The table below lists the surface energy, electron affinity, ionisation energy and mean nearest-neighbour distance of 7 films with (100) faces, all calculated with PBEsol in the unnamed code.

<table>
<tr><th>crystal</th><th>crystal structure</th><th>film</th><th>surface energy (J/m²)</th><th>electron affinity (eV)</th><th>ionisation energy (eV)</th><th>mean nearest-neighbour distance (Å)</th></tr>
<tr><td>Ag2S(100)</td><td>P4_32_12</td><td>8.9 Å</td><td>0.33</td><td>4.484</td><td>5.431</td><td>2.4259</td></tr>
<tr><td>ZnBeGeSnP4(100)</td><td>I-4</td><td>10.8 Å</td><td>1.07</td><td>4.831</td><td>4.895</td><td>2.2510</td></tr>
<tr><td>ZrO2(100)</td><td>P4_2/nmc</td><td>5.4 Å</td><td>1.76</td><td>2.171</td><td>4.757</td><td>2.0606</td></tr>
<tr><td>KLaTiO4(100)</td><td>P4/nmm</td><td>3.8 Å</td><td>0.72</td><td>1.673</td><td>5.351</td><td>2.0558</td></tr>
<tr><td>GaInO3(100)</td><td>C2/m</td><td>12.7 Å</td><td>0.50</td><td>4.934</td><td>6.741</td><td>1.9066</td></tr>
<tr><td>GeO2(100)</td><td>rutile</td><td>11.1 Å</td><td>1.06</td><td>6.257</td><td>8.334</td><td>1.8597</td></tr>
<tr><td>SiGeO4(100)</td><td>Pmn2_1</td><td>7.0 Å</td><td>2.48</td><td>5.816</td><td>6.942</td><td>1.7619</td></tr>
</table>

KLaTiO4(100) has the smallest electron affinity in the set, 1.673 eV, while that of GeO2(100) is the largest, at 6.257 eV. Where the ionisation energy is higher, the electron affinity is usually larger too. The rule does not hold for every pair. Ag2S(100) has a higher ionisation energy than ZnBeGeSnP4(100) (5.431 eV against 4.895 eV), yet a smaller electron affinity (4.484 eV against 4.831 eV).